For 19 films that contain platinum we calculated the surface energy and mean nearest-neighbour distance with EAM, using LAMMPS 22 Jul 2025, and the results are collected in the table below.

\begin{tabular}{lrrrr}
\hline
crystal & crystal structure & film & surface energy (J/m²) & mean nearest-neighbour distance (Å) \\
\hline
Cu3Pt(100) & P2/m & 8.4 Å & 2.30 & 2.4408 \\
Co2Ni2Pt(11-20) & R3m & 6.4 Å & 2.31 & 2.4808 \\
Cu3Pt2(10-11) & R-3m & 4.6 Å & 2.16 & 2.4831 \\
NiCu2Pt(010) & Cm & 5.3 Å & 2.35 & 2.4935 \\
CoCuPt(11-20) & P3m1 & 4.0 Å & 2.50 & 2.5054 \\
CoNiPt2(110) & Pmmm & 6.5 Å & 2.38 & 2.5498 \\
Co2NiPt3(100) & C2/m & 6.5 Å & 2.32 & 2.5651 \\
Fe2PdPt(100) & I4/mmm & 7.6 Å & 2.17 & 2.5693 \\
CoPt(101) & P4/mmm & 8.7 Å & 2.41 & 2.5705 \\
MgPd2Pt5(100) & I4/mmm & 3.9 Å & 1.79 & 2.6406 \\
CuAu2Pt3(100) & C2/m & 12.7 Å & 1.88 & 2.6553 \\
Pd3Pt2(110) & Immm & 9.1 Å & 1.83 & 2.6601 \\
CuPt2W(110) & P4/mmm & 5.9 Å & 2.26 & 2.6853 \\
PdPt3(111) & Cu3Au type & 11.4 Å & 2.02 & 2.7002 \\
AlPt(110) & P4/mmm & 9.1 Å & 0.97 & 2.7087 \\
AuPt3(111) & Cu3Au type & 6.9 Å & 1.68 & 2.7102 \\
Pd2Pt3(001) & C2/m & 13.1 Å & 2.03 & 2.7135 \\
Au8Pt(001) & I4/mmm & 6.1 Å & 1.08 & 2.7569 \\
Au5Pt(100) & C2/m & 14.2 Å & 0.33 & 2.8087 \\
\hline
\end{tabular}

As a rule, though not in every case, the crystals with a higher surface energy are those with a smaller mean nearest-neighbour distance. CoPt(101) and Cu3Pt2(10-11) run against this tendency. Although the surface energy of CoPt(101) is higher, 2.41 J/m² as against 2.16 J/m², its mean nearest-neighbour distance (2.5705 Å) is larger than that of Cu3Pt2(10-11) (2.4831 Å).

Averaged over the 4 crystals that contain gold, the surface energy is 1.24 J/m², whereas the remaining crystals average 2.12 J/m². Of all the crystals listed, CoCuPt(11-20) has the highest surface energy (2.50 J/m²) and Au5Pt(100) the lowest (0.33 J/m²).